# Table of Debye temperature and Young's modulus for crystals that contain aluminium

For 6 crystals that contain aluminium, we calculated the Debye temperature and Young's modulus with PET-OMat-S in UPET 0.3.1, and the results are collected below. Unlike the other columns, the mean atomic mass comes straight from the formula rather than from the calculations.

```json
[
  {"crystal": "AlGa2In3N6", "structure": "P31m", "mean atomic mass (u)": 49.58, "elastic Debye temperature (K)": 495, "Young's modulus (GPa)": 194.84},
  {"crystal": "Al3Cu2Sn", "structure": "Fmm2", "mean atomic mass (u)": 54.46, "elastic Debye temperature (K)": 293, "Young's modulus (GPa)": 73.36},
  {"crystal": "AlGa2As2P", "structure": "Imm2", "mean atomic mass (u)": 57.87, "elastic Debye temperature (K)": 364, "Young's modulus (GPa)": 102.61},
  {"crystal": "Al2Ga2SbAsP2", "structure": "C2", "mean atomic mass (u)": 56.51, "elastic Debye temperature (K)": 363, "Young's modulus (GPa)": 98.53},
  {"crystal": "AlGa2B3N6", "structure": "Cm", "mean atomic mass (u)": 23.57, "elastic Debye temperature (K)": 860, "Young's modulus (GPa)": 325.81},
  {"crystal": "Al4Co3", "structure": "Cm", "mean atomic mass (u)": 40.68, "elastic Debye temperature (K)": 501, "Young's modulus (GPa)": 166.37}
]
```

On the whole, crystals with a higher Young's modulus also have a higher Debye temperature, though the trend is not strict. One exception is AlGa2In3N6 against Al4Co3: AlGa2In3N6 has the higher Young's modulus (194.84 GPa against 166.37 GPa), yet its Debye temperature is lower, at 495 K compared with 501 K. The Young's modulus is highest for AlGa2B3N6 and lowest for Al3Cu2Sn, at 325.81 GPa and 73.36 GPa respectively.

Some of these crystals exist only on paper, and calculations like these do not show which of them can be made.